The table below lists the degree of spin polarisation near the Fermi level and Fermi velocity of 8 crystals of three elements, calculated with optB88-vdW in SIESTA 5.4.2. Structural relaxation preceded the calculations and was carried out with PBEsol. As a quantity determined by the formula, the mean atomic mass is not among the calculated results.

| crystal | structure | degree of spin polarisation (%) | mean Fermi velocity (×10⁵ m/s) | mean atomic mass (u) |
|---|---|---|---|---|
| Co2RhIr | Cm | 4 | 3.1 | 103 |
| CoIr2Ru | Cm | 11 | 3.3 | 136 |
| MnGa2Ir | P4/mmm | 14 | 5.7 | 97 |
| CoAg2Sn | F-43m | 39 | 4.3 | 98 |
| NiPd2Pt | Pmm2 | 46 | 2.5 | 117 |
| FeCoPd2 | P2/m | 72 | 3.2 | 82 |
| CoNiCu | Imm2 | 74 | 2.3 | 60 |
| CoNiPd2 | P2/m | 78 | 2.5 | 83 |

In most cases, a crystal with a higher degree of spin polarisation near the Fermi level than another has the lower mean atomic mass of the two. The tendency does not hold for NiPd2Pt and MnGa2Ir: NiPd2Pt has the higher degree of spin polarisation near the Fermi level of the two, 46 % against 14 %, but its mean atomic mass, 117 u, is higher than that of MnGa2Ir, 97 u. At 78 %, CoNiPd2 has the highest degree of spin polarisation near the Fermi level in the table, and Co2RhIr, at 4 %, has the lowest.